## Computed electron affinity, band gap and mean nearest-neighbour distance for sheets that contain selenium

This table gathers electron affinity, band gap and mean nearest-neighbour distance for 11 sheets that contain selenium. All of them came from r2SCAN calculations run in the unnamed code.

```
crystal       electron affinity (eV)  band gap (eV)  mean nearest-neighbour distance (Å)
ZrTiSe4                          5.4            0.4                               2.5970
Hf2TeSeS2                        4.8            0.4                               2.6222
Zr2TiSe6                         5.3            0.5                               2.6084
La2Se2O                          4.3            0.6                               2.6519
Bi2Sb2Te4SeS                     4.4            1.0                               2.9114
MoTeSe                           3.9            1.3                               2.6099
Zr3SeS5                          5.2            1.3                               2.5768
AlGaIn2Se4                       3.7            1.8                               2.5497
Ga3Te2Se                         3.5            1.9                               2.5093
SiSe2                            3.1            3.1                               2.2791
PbSeO3                           1.9            4.3                               1.8199
```

- The electron affinity and the band gap tended to move in opposite directions in this table.
- A counterexample came from Zr3SeS5 and La2Se2O: with 5.2 eV the electron affinity of Zr3SeS5 was larger than the 4.3 eV of La2Se2O, but its band gap of 1.3 eV was larger than 0.6 eV.
- Among these crystals, ZrTiSe4 had the largest electron affinity, at 5.4 eV, and PbSeO3 the smallest, at 1.9 eV.